Results for films that contain gold: density of states near the Fermi level and maximum atomic spin moment

We computed the density of states near the Fermi level and maximum atomic spin moment of 6 films that contain gold at the PBEsol level in SIESTA 5.4.2, and the table gathers the values. The geometries used throughout were relaxed beforehand with PBE, a different method from the one used for the properties.

| crystal | crystal structure | film | DOS within 0.2 eV of the Fermi level (states/eV per atom) | max. spin moment of an atom (μB) |
|---|---|---|---|---|
| Fe2CuAuBi2(001) | P-4m2 | 22.7 Å | 1.025 | 2.828 |
| VAu4(110) | I4/m | 9.2 Å | 0.928 | 2.403 |
| CoCuAuPt(110) | Pmm2 | 4.4 Å | 1.080 | 2.041 |
| Co2Ni2AuPt(001) | – | 13 Å, Au at the surface | 1.311 | 1.846 |
| NiAu(10-10) | R-3m | 6.5 Å | 1.600 | 0.722 |
| TiAu3(100) | I4/mmm | 8.5 Å | 0.724 | 0.439 |

In this table, the density of states near the Fermi level shows no clear dependence on the maximum atomic spin moment. Looking at the maximum atomic spin moment, the largest value belongs to Fe2CuAuBi2(001) (2.828 μB) and the smallest to TiAu3(100) (0.439 μB).